### Results on bulk modulus and density for crystals that contain arsenic

This report covers 14 crystals that contain arsenic. Their bulk modulus and density were obtained from PBEsol calculations carried out in the unnamed code and are given in the following table.

| crystal | structure | bulk modulus (GPa) | density (g/cm³) |
|---|---|---|---|
| Al7AsP6 | Cm | 84.7 | 2.6 |
| Al4AsP3 | P-43m | 83.1 | 2.7 |
| Al5Sb2As3 | Imm2 | 63.3 | 4.0 |
| AlInBAs3 | Cm | 78.4 | 5.0 |
| Al3In5Sb6AsP | Pm | 49.2 | 5.1 |
| ZnSnAsP | R3m | 62.2 | 5.1 |
| AlGa4InAs6 | Cm | 67.1 | 5.1 |
| GaAl3As4 | Pm-3m | 87.4 | 5.1 |
| In5AsP3N | Imm2 | 72.5 | 5.3 |
| Ga6As5N | P31m | 79.9 | 5.5 |
| Mg3Pd3As4 | P-43m | 79.8 | 5.5 |
| Al2InBi2As | Cm | 47.2 | 6.0 |
| FeAsI | Pmn2_1 | 96.7 | 7.6 |
| Zn2Ni2SbAs | P4mm | 127.9 | 8.4 |

The bulk modulus ranges from 47.2 GPa for Al2InBi2As to 127.9 GPa for Zn2Ni2SbAs. No clear relation between bulk modulus and density is apparent in this table. A distinction can be drawn between the 5 crystals that contain indium, with a mean bulk modulus of 62.9 GPa, and the rest, with 85.0 GPa.

Calculations of this type do not indicate whether each of these crystals can be synthesised. Some are known only on paper.